Calculated values of volume per atom and lattice parameter c for a set of crystals with the wurtzite structure

Here you will find 14 crystals with the wurtzite structure together with their volume per atom and lattice parameter c. Every value comes from a PET-OMat-S calculation run in UPET.

\begin{tabular}{lrr}
\hline
crystal & volume per atom (Å³) & c (Å) \\
\hline
BeS & 14.53 & 5.667 \\
ZnSe & 23.65 & 6.648 \\
NbN & 13.44 & 6.084 \\
GeSn & 30.07 & 7.201 \\
PtS & 19.16 & 6.871 \\
HfN & 14.76 & 5.759 \\
AlP & 20.89 & 6.373 \\
HgS & 27.01 & 6.918 \\
InP & 26.45 & 6.900 \\
BP & 11.77 & 5.305 \\
WC & 12.81 & 5.895 \\
GaP & 20.91 & 6.397 \\
WP & 16.18 & 8.322 \\
CrSe & 24.56 & 6.777 \\
\hline
\end{tabular}

At the upper end of the volume per atom range is GeSn, with 30.07 Å³. At the lower end is BP, with 11.77 Å³. Looking at lattice parameter c and volume per atom side by side, most crystals with a larger lattice parameter c also show a larger volume per atom. One exception is WP. Its lattice parameter c is larger than that of CrSe (8.322 Å against 6.777 Å), yet its volume per atom is smaller (16.18 Å³ against 24.56 Å³). PtS and HgS have nearly the same lattice parameter c (6.871 Å and 6.918 Å), but their volumes per atom clearly differ: 19.16 Å³ against 27.01 Å³. Along BP 11.77 Å³, AlP 20.89 Å³, GaP 20.91 Å³, InP 26.45 Å³, where one element descends its group, the volume per atom climbs steadily from one member to the next.